### Density, density of states near the Fermi level and volume per atom for a set of crystals of space group Cmmm that contain silicon

Calculations with r2SCAN in VASP have given us the density, density of states near the Fermi level and volume per atom of 9 crystals of space group Cmmm that contain silicon, which are set out in the table below.

| crystal | density (g/cm³) | DOS within 0.2 eV of the Fermi level (states/eV per atom) | volume per atom (Å³) |
|---|---|---|---|
| ZrSi | 5.421 | 0.419 | 18.273 |
| RuSiO4 | 5.861 | 0.365 | 9.120 |
| ZrTiSi2 | 4.971 | 0.530 | 16.307 |
| Ta2SiGe | 11.892 | 0.398 | 16.150 |
| HfTi2Si3 | 6.410 | 0.517 | 15.478 |
| Ti2SiGe | 5.353 | 0.531 | 15.236 |
| Si4CN3 | 3.799 | 0.231 | 9.090 |
| VSi | 5.155 | 0.641 | 12.729 |
| MoSi | 7.239 | 0.654 | 14.227 |

As far as this table shows, the volume per atom and the density of states near the Fermi level vary independently of each other. Among these crystals, MoSi has the highest density of states near the Fermi level, at 0.654 states/eV per atom, while Si4CN3 has the lowest, at 0.231 states/eV per atom.